## Mean nearest-neighbour distance, density and density of states near the Fermi level of crystals of space group R-3m that contain arsenic

Here you find calculated mean nearest-neighbour distance, density and density of states near the Fermi level for 12 crystals of space group R-3m that contain arsenic. The method is PBEsol, and the program is VASP 6.6.1.

```
crystal     mean nearest-neighbour distance (Å)  density (g/cm³)  DOS within 0.2 eV of the Fermi level (states/eV per atom)
AgAsSe2                                   2.727             6.87                                                       0.16
Ag4AsBr                                   2.628             7.60                                                       0.17
CaCu4As2                                  2.507             6.79                                                       0.22
Zn6Sb3As                                  2.576             5.98                                                       0.27
BaCu4As2                                  2.552             7.39                                                       0.28
Li4GaIn2As                                2.723             4.88                                                       0.29
Al4AsP3                                   2.517             3.47                                                       0.29
GaBAs2                                    2.400             6.19                                                       0.35
MgSiAs2                                   2.598             4.50                                                       0.41
Hg2AsI                                    2.890             9.45                                                       0.46
GaAlAs2                                   2.634             5.52                                                       0.50
Ta2Nb3As5                                 2.598             9.52                                                       0.79
```

We find no clear link between density and mean nearest-neighbour distance in this data. Al4AsP3 has the lowest density of all entries. Ta2Nb3As5 has the highest density.